## Crystals that contain molybdenum: band gaps

Calculations with SCAN in GPAW 26.7.0 supply the band gaps of the 8 crystals that contain molybdenum shown below. All structures used here were first relaxed with r2SCAN+D3(BJ). The column of mean atomic mass is derived from the chemical formulae rather than from the calculations.

| crystal | band gap (eV) | mean atomic mass (u) |
|---|---|---|
| MoS2 (P6_3/mmc) | 0.99 | 53.36 |
| Nb3MoSeS7 (P3m1) | 0.00 | 56.50 |
| Ta3MoSeS7 (P3m1) | 0.00 | 78.52 |
| W3MoSeS7 (P3m1) | 0.85 | 79.24 |
| WMoSe2S2 (P3m1) | 0.97 | 83.64 |
| MoSe2 (P2_1/m) | 0.00 | 84.63 |
| WMoTe2S2 (Cm) | 1.03 | 99.85 |
| WMoTe2Se2 (P-6m2) | 0.68 | 115.49 |

Within this set of crystals, the mean atomic mass shows no evident dependence on the band gap. Of the crystals listed, 4 contain tungsten. Their mean band gap is 0.88 eV, compared with 0.25 eV for the others.